Listed here are 9 films that contain silicon with their work function and density of states near the Fermi level, calculated with optB88-vdW in CP2K 2026.2. All structures were first relaxed with r2SCAN.

```
crystal         crystal structure    film  work function (eV)  DOS within 0.2 eV of the Fermi level (states/eV per atom)
WSiGe(100)                   I4mm   4.9 Å                 4.8                                                       0.48
MgIr2Si(110)              Heusler   6.3 Å                 4.7                                                       0.53
TiTa2Si2(100)              P4/mbm   6.6 Å                 4.5                                                       1.08
ZrWSi2(010)                Pmc2_1  14.9 Å                 3.8                                                       0.59
NbWSi2Ge2(100)               C2/m  16.3 Å                 4.4                                                       0.46
TaSiC2(11-20)                 R3m   9.6 Å                 4.3                                                       0.26
TiSi2(110)                   Fddd   6.2 Å                 5.1                                                       0.48
NiSi(100)                    Pmmn  17.7 Å                 4.9                                                       0.31
BaPt4Si4(001)                I4/m   9.2 Å                 4.2                                                       0.37
```

The density of states near the Fermi level ranges from 0.26 states/eV per atom for TaSiC2(11-20) to 1.08 states/eV per atom for TiTa2Si2(100). In this set, the density of states near the Fermi level does not follow the work function in any clear way.